**Table of electron affinity, ionisation energy and surface energy: films with (11-20) faces**

For 13 films with (11-20) faces, the electron affinity, ionisation energy and surface energy given here were computed at the PBEsol level using GPAW 26.7.0 with local orbitals.

```
crystal          crystal structure    film  electron affinity (eV)  ionisation energy (eV)  surface energy (J/m²)
Si2Ge3C(11-20)                P3m1   9.3 Å                   4.472                     4.5                  0.943
AsP(11-20)                     R3m  21.8 Å                   4.759                     4.8                  0.941
AlBSbAs(11-20)                 R3m   5.8 Å                   4.017                     4.1                  0.848
AlGaSbAs(11-20)                R3m   8.4 Å                   3.981                     4.8                  0.612
MgCdS2(11-20)                 P3m1   8.2 Å                   3.986                     6.5                  0.558
GeTe(11-20)                    R3m   6.2 Å                   4.221                     4.8                  0.548
AlGa3Sb4(11-20)               P3m1   8.6 Å                   3.787                     4.8                  0.519
ZnS(11-20)                wurtzite   3.8 Å                   2.977                     6.3                  0.512
AlInBiP(11-20)                 R3m   8.6 Å                   3.769                     4.6                  0.509
GaInBiAs(11-20)                R3m   6.6 Å                   4.321                     4.4                  0.507
Ga2SbAs(11-20)                 R3m   4.2 Å                   3.627                     4.9                  0.501
LiCuBrCl(11-20)               P3m1  11.6 Å                   2.679                     4.8                  0.058
GaAgTeSe(11-20)               P3m1   3.8 Å                   3.863                     5.6                  0.021
```

The highest surface energy in the table belongs to Si2Ge3C(11-20) (0.943 J/m²), and the lowest to GaAgTeSe(11-20) (0.021 J/m²). The surface energies and electron affinities broadly follow each other: where the surface energy is higher, the electron affinity is mostly larger too. AlGaSbAs(11-20) and GaInBiAs(11-20) run counter to this tendency. AlGaSbAs(11-20) has the higher surface energy of the two, 0.612 J/m² against 0.507 J/m², but a smaller electron affinity, 3.981 eV against 4.321 eV. ZnS(11-20) and GaInBiAs(11-20) have nearly the same surface energy (0.512 J/m² and 0.507 J/m²) but clearly different electron affinities (2.977 eV and 4.321 eV).